Listed below are 17 crystals that contain selenium together with their density, volume per atom and formation energy. These values were obtained from calculations with PBE+rVV10L performed in VASP. Values of the mean atomic mass were taken from the chemical formula and did not come from the calculations.

| crystal | structure | density (g/cm³) | volume per atom (Å³) | formation energy (eV/atom) | mean atomic mass (u) |
|---|---|---|---|---|---|
| WTeSe | P-3m1 | 9.32 | 23.20 | -0.2724 | 130.14 |
| TiSnSe4 | Imma | 5.35 | 24.98 | -0.6822 | 80.41 |
| Mo2SeS3 | P3m1 | 5.41 | 18.79 | -0.8878 | 61.18 |
| WMoTe2Se2 | P-6m2 | 8.32 | 23.05 | -0.3396 | 115.49 |
| GeSb2Te2Se2 | R3m | 6.07 | 28.52 | -0.1920 | 104.18 |
| ReWTe2Se2 | P3m1 | 9.53 | 22.76 | -0.0918 | 130.53 |
| Hg2TeSe | P3m1 | 7.62 | 33.10 | -0.1214 | 151.94 |
| ZrTiSe4 | Imma | 5.26 | 23.93 | -1.2034 | 75.83 |
| WMoTe2Se2 | P3m1 | 8.35 | 22.98 | -0.3612 | 115.49 |
| HfTiSe4 | Imma | 6.34 | 23.69 | -1.1986 | 90.37 |
| Zn2TeSe | P3m1 | 5.37 | 26.09 | -0.5123 | 84.33 |
| Mo2Te3Se | P3m1 | 7.47 | 24.23 | -0.3480 | 108.95 |
| GeBi2Te2Se2 | R3m | 7.17 | 29.89 | -0.2714 | 129.10 |
| SbSe | NiAs type | 6.54 | 25.47 | -0.0257 | 100.37 |
| Pb2TeSe | P3m1 | 6.45 | 39.99 | -0.3092 | 155.24 |
| TiSn2Se6 | P-3m1 | 5.54 | 25.27 | -0.5850 | 84.35 |
| Ti2SeS3 | P3m1 | 3.71 | 20.20 | -1.1645 | 45.15 |

The formation energy was highest for SbSe, at -0.0257 eV/atom, and lowest for ZrTiSe4, at -1.2034 eV/atom. On the whole, the mean atomic mass increased with the formation energy, so that crystals with a higher formation energy mostly had a higher mean atomic mass. A comparison of SbSe and Pb2TeSe gave a contrary result: SbSe had a higher formation energy (-0.0257 eV/atom, against -0.3092 eV/atom for Pb2TeSe), but its mean atomic mass was lower (100.37 u, against 155.24 u). For the rest of the table the mean formation energy was -0.3111 eV/atom, whereas for the 5 crystals that contain titanium it was -0.9667 eV/atom.